This table reports the formation energy, minimum optical phonon frequency, volume per atom and density of 9 crystals of space group Cmcm, calculated with PBEsol using the unnamed code.

| crystal | formation energy (eV/atom) | min. optical phonon at Γ (cm⁻¹) | volume per atom (Å³) | density (g/cm³) |
|---|---|---|---|---|
| Ta2WC3 | −0.39 | 97.6 | 10.695 | 15.05 |
| Ti2AlO5 | −3.06 | 139.3 | 10.715 | 3.93 |
| YMn2GeC | −0.48 | 124.0 | 13.734 | 6.85 |
| Ti2V | 0.11 | 76.9 | 15.358 | 5.29 |
| Ti2Nb | 0.09 | −32.9 | 16.985 | 6.15 |
| Ti2Ta | 0.09 | 37.8 | 17.064 | 8.98 |
| CaCu2Sn2 | −0.31 | −33.3 | 20.887 | 6.43 |
| CaSi | −0.59 | 150.9 | 23.015 | 2.46 |
| Th3Cd5 | −0.09 | 16.2 | 25.924 | 10.07 |

Crystals with a higher minimum optical phonon frequency tend to have a lower formation energy. One deviation concerns Ti2V and CaCu2Sn2, where the minimum optical phonon frequency is higher for Ti2V (76.9 cm⁻¹, compared with −33.3 cm⁻¹ for CaCu2Sn2) but the formation energy of Ti2V (0.11 eV/atom) is higher than that of CaCu2Sn2 (−0.31 eV/atom). Along the series Ti2V 76.9 cm⁻¹, Ti2Nb −32.9 cm⁻¹, Ti2Ta 37.8 cm⁻¹, where one element moves down its group, the minimum optical phonon frequency does not change in one direction throughout.

In the table of phonon frequencies, imaginary modes are listed as negative values. Their presence shows that the structure, as given, is not stable.